We computed volume per atom, lattice parameter c and lattice parameter b with PBEsol in GPAW for 8 crystals of space group Pnma that contain platinum, and the table gives the results.

```
crystal,volume per atom (Å³),c (Å),b (Å)
Pt2Ge,15.334,8.05,3.40
Pt2Si,14.504,7.40,3.65
PtGe,16.177,6.10,3.69
TiPtSi,14.596,7.34,3.78
HfPtSi,15.846,7.51,3.87
ZrPtSi,16.083,7.54,3.89
LuPtSi,17.447,7.34,4.22
YPt,21.355,5.50,4.50
```

At one end of the lattice parameter b range we find YPt with 4.50 Å, and at the other end Pt2Ge with 3.40 Å. As a rule, crystals with a larger lattice parameter b here also have a larger volume per atom, though not every pair follows it. The tendency does not hold for HfPtSi and PtGe. The lattice parameter b is 3.87 Å for HfPtSi and 3.69 Å for PtGe, while the volume per atom is 15.846 Å³ and 16.177 Å³ respectively, so the volume per atom of HfPtSi is smaller. In the series TiPtSi 3.78 Å, ZrPtSi 3.89 Å, HfPtSi 3.87 Å, only one element changes, moving down its group, but the lattice parameter b does not change in one direction throughout.